For 20 crystals that contain scandium, the table gives formation energy and minimum direct gap as calculated with rev-vdW-DF2 in CP2K 2026.2.

```
crystal       structure  formation energy (eV/atom)  minimum direct gap (eV)
Sc2GeTe2Se2        Imm2                     -1.0230                     0.37
Sc3GeSbSe7         P3m1                     -1.1517                     0.92
ScInN2             P3m1                     -0.9000                     1.35
Sc3Al2InN6         P31m                     -1.4609                     2.37
Sc4Te3Se3          P2/m                     -1.4544                     0.58
YSc3Al2N6            Cm                     -1.7494                     0.62
ScSbTe2Se            Cm                     -0.7324                     0.40
CaScH2N           P-6m2                     -0.5304                     0.59
ScGeSbTe4           R3m                     -0.3729                     0.24
Sc3GaN4              Pm                     -1.5983                     1.28
CsRbScTlCl6       F-43m                     -2.0789                     3.30
ScGaN2             P3m1                     -1.1334                     2.08
ScGe2SbTe5           Cm                     -0.3871                     0.41
ScI3              P-31m                     -1.6160                     2.04
ScAlN2           P4/mmm                     -1.6587                     0.70
ScAlN2             R-3m                     -1.7599                     2.57
ScAlN2             P3m1                     -1.6252                     3.20
Sc3InN4            C2/m                     -1.5769                     1.46
Sc2Sb2Te3Se3         Cm                     -0.7739                     0.96
Sc2GeTe4          I-4m2                     -0.9292                     0.16
```

At 3.30 eV, the minimum direct gap of CsRbScTlCl6 is the largest in the table. At 0.16 eV, that of Sc2GeTe4 is the smallest. The formation energy mostly falls as the minimum direct gap rises: a larger minimum direct gap tends to mean a lower formation energy. Against this tendency, ScGaN2 has a larger minimum direct gap than YSc3Al2N6 (2.08 eV against 0.62 eV) and yet a higher formation energy (-1.1334 eV/atom against -1.7494 eV/atom). ScInN2 and Sc4Te3Se3 also run against the tendency, since the minimum direct gap is larger for ScInN2 (1.35 eV against 0.58 eV) but the formation energy of ScInN2 (-0.9000 eV/atom) is higher than that of Sc4Te3Se3 (-1.4544 eV/atom). The minimum direct gap hardly differs between Sc4Te3Se3 (0.58 eV) and CaScH2N (0.59 eV), while the formation energy does (-1.4544 eV/atom against -0.5304 eV/atom). The series ScAlN2 (P3m1) 3.20 eV, ScGaN2 2.08 eV, ScInN2 1.35 eV replaces one element by the next in its group, and each step lowers the minimum direct gap.